The table below gives calculated lattice parameter b and volume per atom for 7 crystals of space group P2/m that contain oxygen, obtained with LDA as implemented in SIESTA 5.4.2. The column giving mean atomic mass is obtained from each formula and is not an outcome of the calculations.

| crystal | b (Å) | volume per atom (Å³) | mean atomic mass (u) |
|---|---|---|---|
| Ta3WO8 | 2.79 | 11.23 | 71.2 |
| Hf3WO8 | 3.11 | 11.82 | 70.6 |
| Ta3NbO8 | 2.86 | 11.41 | 63.6 |
| HfSn3O8 | 3.21 | 12.08 | 55.2 |
| TaVO5 | 3.58 | 11.86 | 44.6 |
| TiNbV2O8 | 2.89 | 10.13 | 30.9 |
| NaZnO4 | 3.10 | 10.16 | 25.4 |

Across the set, lattice parameter b ranges from 2.79 Å for Ta3WO8 to 3.58 Å for TaVO5. Crystals with a larger volume per atom generally also have a larger lattice parameter b, although the pattern is not without exceptions. Ta3WO8 and TiNbV2O8 go against this tendency. The volume per atom of Ta3WO8 is larger (11.23 Å³ compared with 10.13 Å³), but its lattice parameter b, at 2.79 Å, is smaller than the 2.89 Å of TiNbV2O8. Densities obtained with LDA are usually slightly too high, because the volumes it gives are slightly smaller than measured.